## A table of computed Debye temperature and lattice parameter a for crystals of space group P3m1 that contain arsenic

We calculated the Debye temperature and lattice parameter a of 10 crystals of space group P3m1 that contain arsenic with PBEsol. The runs were done in VASP 6.6.1. The table below collects the results.

| crystal | elastic Debye temperature (K) | a (Å) |
|---|---|---|
| In6As5P | 240.88 | 4.2823 |
| AlIn2As3 | 272.49 | 4.2086 |
| GaInAs2 | 269.04 | 4.1431 |
| AlIn2AsP2 | 312.64 | 4.1030 |
| ScGaAsP | 211.29 | 4.1028 |
| Ga4SbAs2P | 312.81 | 4.0331 |
| Al5GaAs3P3 | 427.58 | 3.9393 |
| Ga2AsP | 374.29 | 3.9088 |
| Al5BAs6 | 384.16 | 3.9028 |
| Ga3InAs2N2 | 319.43 | 3.6331 |

- The Debye temperature spans from 211.29 K for ScGaAsP to 427.58 K for Al5GaAs3P3.
- A larger lattice parameter a usually goes with a lower Debye temperature in this set.
- AlIn2As3 and ScGaAsP form an exception. AlIn2As3 leads in lattice parameter a, with 4.2086 Å against 4.1028 Å. Its Debye temperature is higher nonetheless, with 272.49 K against 211.29 K.
- The mean Debye temperature is 349.22 K over the 4 crystals that contain aluminium. It is 287.96 K over the remaining crystals.
- The lattice parameter a barely separates AlIn2AsP2 (4.1030 Å) from ScGaAsP (4.1028 Å). The Debye temperature does, with 312.64 K against 211.29 K.